# Calculated heat capacity at 300 K, Debye temperature and shear modulus for crystals that contain titanium

Each row of the table is one of 13 crystals that contain titanium. The columns hold heat capacity at 300 K, Debye temperature and shear modulus. These were obtained from calculations with PET-OMAD-S in UPET.

```
crystal	structure	isobaric heat capacity at 300 K (J/(K·mol of atoms))	elastic Debye temperature (K)	shear modulus (GPa)
TiSe	WC type	23.0	479	87.97
TiTa3C4	P4/mmm	18.2	552	167.32
TiCoSb	half-Heusler	23.2	399	71.84
LuTiN2	P4/mmm	20.5	639	179.04
TiAl	P-3m1	22.9	504	57.05
Ti2O3	R-3c	20.0	523	53.22
Hf2TiB6	R-3m	16.3	751	217.41
TiTaAl2	Pmmm	22.6	402	68.42
TiSi2	Cmcm	21.5	669	99.31
MgTiB4	Pmmm	15.5	1126	184.48
ZrTi3C4	Pm-3m	18.3	765	142.78
Mg2TiSiO6	R3	17.6	790	98.27
TiNb3C4	Pm-3m	18.7	686	151.40
```

The highest heat capacity at 300 K in the table is that of TiCoSb, 23.2 J/(K·mol of atoms). The lowest is that of MgTiB4, 15.5 J/(K·mol of atoms). The Debye temperature and the heat capacity at 300 K mostly move in opposite directions. Where the Debye temperature is higher, the heat capacity at 300 K is usually lower. TiSi2 and TiTa3C4 are an example of an exception. Although the Debye temperature of TiSi2 is higher, at 669 K against 552 K, its heat capacity at 300 K is higher, at 21.5 J/(K·mol of atoms) against 18.2 J/(K·mol of atoms).